**A survey of longitudinal speed of sound and Young's modulus in crystals that contain antimony**

Listed below are 16 crystals that contain antimony together with their longitudinal speed of sound and Young's modulus, as calculated with PET-OMat-S+D3(BJ) in UPET.

```
crystal            structure  longitudinal speed of sound (km/s)  Young's modulus (GPa)
InSb             zinc blende                               3.147                  33.40
In4Sb3P                P-43m                               3.666                  52.66
Ga2InSb3              P6_3mc                               3.715                  59.92
InAlSb2                 P3m1                               3.811                  53.11
MgZn2Al3Sb3Te3            Cm                               4.146                  60.24
Ga5Sb4As                 I-4                               4.150                  77.95
AlInSbAs                P3m1                               4.217                  65.29
Mg3Sb2                 P-3m1                               4.223                  51.04
Al2InSb2As                Cm                               4.359                  68.37
LuNiSb          half-Heusler                               4.457                 174.05
Al5Ga3Sb7As               P1                               4.483                  75.32
Al3In3Sb2As3P           P31m                               4.493                  72.04
Ga4Sb2AsP              I-42m                               4.543                  89.54
CaLiSb                P4/nmm                               4.547                  73.32
TaRuSb          half-Heusler                               4.993                 161.79
Al3SbAsP                  Cm                               5.744                  93.41
```

On the whole, the Young's modulus is higher in crystals whose longitudinal speed of sound is higher, although not in every case. A counterexample is provided by CaLiSb and LuNiSb. With a longitudinal speed of sound of 4.547 km/s, CaLiSb lies above LuNiSb at 4.457 km/s, but its Young's modulus, at 73.32 GPa, is lower than the 174.05 GPa found for LuNiSb. The Young's modulus is highest for LuNiSb (174.05 GPa) and lowest for InSb (33.40 GPa).